### Minimum direct gap and ionisation energy across films with (100) faces that contain oxygen

Below are 9 films with (100) faces that contain oxygen. The minimum direct gap and ionisation energy in the table come from HSE06@PBE calculations run in GPAW 26.7.0. All geometries come from an earlier relaxation with PBEsol.

| crystal | crystal structure | film | minimum direct gap (eV) | ionisation energy (eV) |
|---|---|---|---|---|
| SnO2(100) | P4_2/mnm | 9.5 Å | 3.2 | 9.404 |
| Ga2O3(100) | C2/m | 17.9 Å | 4.0 | 8.389 |
| BeO(100) | P4_2/mnm | 11.5 Å | 7.4 | 8.264 |
| CaLi2SiO4(100) | I-42m | 12.6 Å | 5.6 | 8.212 |
| TaNO(100) | C2/m | 18.6 Å | 3.8 | 7.640 |
| ZnO(100) | P4_2/mnm | 11.0 Å | 2.7 | 7.220 |
| HfSiO4(100) | Pmn2_1 | 8.9 Å | 4.9 | 7.037 |
| Y2O3(100) | – | 11 Å, O at the surface | 5.0 | 6.386 |
| HfO2(100) | P4_2/nmc | 8.9 Å | 5.0 | 6.243 |

The extremes of the minimum direct gap are BeO(100) at 7.4 eV and ZnO(100) at 2.7 eV. Sorting by ionisation energy does not put the minimum direct gap in any recognizable order.